This table gives the band gaps of 14 crystals that contain oxygen. The figures were calculated, using PBEsol+U within VASP 6.6.1. The crystal structures had been relaxed beforehand with a different method, PBE. Bear in mind that the mean atomic mass is a property of the formula alone and not an output of the calculations.

| crystal | structure | band gap (eV) | mean atomic mass (u) |
|---|---|---|---|
| ZrSnPb2O6 | R3m | 2.88 | 72.0 |
| BaSn2PbO6 | Amm2 | 0.63 | 67.8 |
| NaLaHf2O6 | Cmmm | 2.90 | 61.5 |
| TiTa2SnO8 | I-42m | 0.58 | 54.7 |
| LaGdV2O6 | P4/mmm | 0.00 | 49.4 |
| CoPdO2 | R-3m | 0.00 | 49.3 |
| ZrHfGe2O8 | I-4 | 3.85 | 45.2 |
| FeI3O9 | P6_3 | 1.97 | 44.7 |
| SrCaRu2O6 | Fm-3m | 0.00 | 42.6 |
| ZrHfSi2O8 | I-4 | 4.21 | 37.8 |
| MgZn3O4 | I-42m | 1.86 | 35.6 |
| NbVO4 | Cmmm | 0.00 | 34.6 |
| V3CrO6 | R3m | 0.00 | 30.1 |
| LiGaO2 | Pna2_1 | 3.10 | 27.2 |

Sorting the crystals by band gap does not bring any clear order to the mean atomic mass.